# Crystals of the NiAs type and their calculated density of states at the Fermi level, mean nearest-neighbour distance and lattice parameter c

Listed below are density of states at the Fermi level, mean nearest-neighbour distance and lattice parameter c for 10 crystals of the NiAs type. None of the values is measured, since all come from PBE calculations in the unnamed plane-wave code.

| crystal | DOS at the Fermi level (states/eV per atom) | mean nearest-neighbour distance (Å) | c (Å) |
|---|---|---|---|
| CdTe | 0.24 | 3.08 | 7.139 |
| CuSn | 0.33 | 2.63 | 5.063 |
| AuSn | 0.33 | 2.87 | 5.660 |
| RhSn | 0.36 | 2.70 | 5.776 |
| RhPb | 0.38 | 2.78 | 5.829 |
| PtSn | 0.39 | 2.77 | 5.511 |
| InSb | 0.53 | 3.09 | 7.421 |
| RhBi | 0.69 | 2.80 | 5.717 |
| CoSn | 0.71 | 2.55 | 4.913 |
| CoTe | 0.85 | 2.62 | 5.299 |

Where the lattice parameter c is larger, the mean nearest-neighbour distance is usually larger as well. A counterexample is found in RhSn and AuSn. With 5.776 Å against 5.660 Å, RhSn has the larger lattice parameter c. With 2.70 Å against 2.87 Å, its mean nearest-neighbour distance is still smaller than that of AuSn.